Volume per atom, effective electron mass, density and formation energy of crystals of space group Cm

Here the volume per atom, effective electron mass, density and formation energy of 9 crystals of space group Cm are shown. Each value was calculated in VASP, with r2SCAN as the method.

| crystal | volume per atom (Å³) | electron mass (mₑ) | density (g/cm³) | formation energy (eV/atom) |
|---|---|---|---|---|
| Al5Ga3Sb8 | 29.30 | 0.08 | 4.7 | −0.2445 |
| Hf3Ti3N4O6 | 12.65 | 1.14 | 6.8 | −2.8527 |
| Al6SbAs3P2 | 23.02 | 0.33 | 3.4 | −0.5740 |
| ZnSiO3 | 10.23 | 0.35 | 4.6 | −2.2160 |
| ZnBeHgTe3 | 28.42 | 0.12 | 6.4 | −0.3866 |
| SnPb2Te2Se | 32.63 | 0.17 | 7.4 | −0.4648 |
| Zn3HgTeSe3 | 25.77 | 0.09 | 6.1 | −0.5997 |
| Al4SbAs3 | 24.44 | 0.23 | 3.9 | −0.5037 |
| MgZnHgTe3 | 32.47 | 0.11 | 5.7 | −0.5914 |

Of all crystals in the table, Hf3Ti3N4O6 has the largest effective electron mass, 1.14 mₑ, while Al5Ga3Sb8 has the smallest effective electron mass, 0.08 mₑ. A larger effective electron mass mostly goes with a smaller volume per atom in this table, but not in every case. Not all crystals follow the trend, as SnPb2Te2Se and Zn3HgTeSe3 show. The effective electron mass is larger for SnPb2Te2Se (0.17 mₑ versus 0.09 mₑ), but the volume per atom of SnPb2Te2Se, 32.63 Å³, is larger than that of Zn3HgTeSe3, 25.77 Å³. The 4 crystals that contain tellurium have a mean effective electron mass of 0.12 mₑ. For the others, a mean of 0.43 mₑ is found.